For 7 germanium vacancies in crystals that contain oxygen, the gap between filled and empty levels and outward shift of the neighbours were calculated with PBEsol, using GPAW 26.7.0, and the results are collected in the table.

```
crystal    crystal structure                                      defect  gap between filled and empty levels (eV)  mean outward shift of neighbours (Å)
GeO2                  P3_221                Ge vacancy, cell of 26 atoms                                      0.34                                 -0.22
HfGeO4                I4_1/a                Ge vacancy, cell of 23 atoms                                      0.25                                  0.16
Mg2SiGeO6                 R3                Ge vacancy, cell of 39 atoms                                      0.00                                  0.19
Ge3SnO8                   P2  Ge vacancy (site 1 of 3), cell of 23 atoms                                      0.06                                  0.07
SiGe3N4O2                 P1  Ge vacancy (site 1 of 3), cell of 29 atoms                                      0.34                                  0.06
GeSnO4                  Cmmm                Ge vacancy, cell of 23 atoms                                      0.00                                  0.14
SiGeN2O                   Cm                Ge vacancy, cell of 29 atoms                                      0.10                                 -0.10
```

As a rule, where the gap between filled and empty levels is larger, the outward shift of the neighbours is smaller. The Ge vacancy in HfGeO4 and the Ge vacancy in Ge3SnO8 go against this tendency: the Ge vacancy in HfGeO4 has the larger gap between filled and empty levels (0.25 eV against 0.06 eV), yet its outward shift of the neighbours is larger, 0.16 Å against 0.07 Å.